### Maximum shift of a host atom and defect formation energy of point defects in crystals that contain indium

The table lists maximum shift of a host atom and defect formation energy for 11 point defects in crystals that contain indium, calculated with PBE in VASP.

<table>
<tr><th>crystal</th><th>crystal structure</th><th>defect</th><th>max. shift of a host atom (Å)</th><th>defect formation energy (eV)</th></tr>
<tr><td>In4Sb3As</td><td>P-43m</td><td>Sb-on-As antisite, cell of 32 atoms</td><td>0.14</td><td>0.121</td></tr>
<tr><td>GaIn3O6</td><td>R3</td><td>Ga-on-In antisite (site 2 of 3), cell of 40 atoms</td><td>0.16</td><td>-0.417</td></tr>
<tr><td>Sc4AlIn2N7</td><td>R3m</td><td>N vacancy (site 4 of 7), cell of 41 atoms</td><td>0.10</td><td>3.781</td></tr>
<tr><td>In6PtGe2O9</td><td>Fm-3m</td><td>O vacancy (14-fold site), cell of 35 atoms</td><td>0.07</td><td>3.811</td></tr>
<tr><td>Al2GaInO6</td><td>Cm</td><td>H interstitial, cell of 31 atoms</td><td>0.19</td><td>1.416</td></tr>
<tr><td>AlInS3</td><td>R3c</td><td>Al interstitial, cell of 31 atoms</td><td>1.76</td><td>1.403</td></tr>
<tr><td>Al2Ga3InP6</td><td>P3m1</td><td>P vacancy (site 3 of 6), cell of 35 atoms</td><td>0.24</td><td>3.339</td></tr>
<tr><td>Mg2In3Ag3</td><td>P-6m2</td><td>Ag-on-Mg antisite (site 2 of 2), cell of 24 atoms</td><td>0.06</td><td>0.348</td></tr>
<tr><td>LiInTe2</td><td>I-42d</td><td>In vacancy, cell of 31 atoms</td><td>0.14</td><td>3.749</td></tr>
<tr><td>Ga2In2SbAs3</td><td>Cm</td><td>As vacancy (site 3 of 3), cell of 31 atoms</td><td>1.14</td><td>2.011</td></tr>
<tr><td>KInSn</td><td>half-Heusler</td><td>K-on-In antisite, cell of 24 atoms</td><td>0.15</td><td>1.307</td></tr>
</table>

The table shows no clear relation between defect formation energy and maximum shift of a host atom. Close in defect formation energy (1.416 eV, 1.403 eV), the H interstitial in Al2GaInO6 and the Al interstitial in AlInS3 are clearly apart in maximum shift of a host atom (0.19 Å, 1.76 Å).

Only neutral defects are considered, and the atoms removed or added are exchanged with the pure elements.